## Computed volume per atom and density for a set of crystals that contain selenium

Calculations with PBE in VASP supply the volume per atom and density of the 15 crystals that contain selenium gathered in the following table. The mean atomic mass is given by the chemical formula alone and was not calculated.

```
crystal,volume per atom (Å³),density (g/cm³),mean atomic mass (u)
Be2SeO4 (I-42m),10.3,3.71,23.0
Be4Se (Pm-3m),12.4,3.08,23.0
Si2Se (cubic Laves),17.5,4.28,45.0
ZnBe3Se4 (Amm2),18.9,4.48,51.0
Be3TeSe2 (Imm2),19.1,4.52,52.1
SeS (C2),29.1,3.17,55.5
Be3Te2Se (P6_3mc),21.1,4.74,60.2
BSe3 (Cu3Au type),18.5,5.57,61.9
Ga3Se (Cu3Au type),21.4,5.58,72.0
Ge3Se (Cu3Au type),20.8,5.93,74.2
NbPdSe4 (P6/mmm),19.0,7.49,85.9
SnSe3 (P6_3/mmc),23.1,6.38,88.9
GaBiSe4 (P-6m2),22.8,7.23,99.1
Sb3Se2 (R-3m),28.6,6.08,104.6
Pb4Te3Se (P4/mmm),34.2,7.84,161.3
```

Where the mean atomic mass is higher, the density is usually higher too. An exception appears with Sb3Se2 and NbPdSe4. Although Sb3Se2 has the higher mean atomic mass (104.6 u against 85.9 u), its density of 6.08 g/cm³ is lower than the 7.49 g/cm³ of NbPdSe4. Sb3Se2 is the less dense of the two despite its heavier atoms, because they take up more room (a volume per atom of 28.6 Å³ against 19.0 Å³ for NbPdSe4). Splitting the table, the 5 crystals that contain beryllium average 4.11 g/cm³ in density, and the rest 5.96 g/cm³.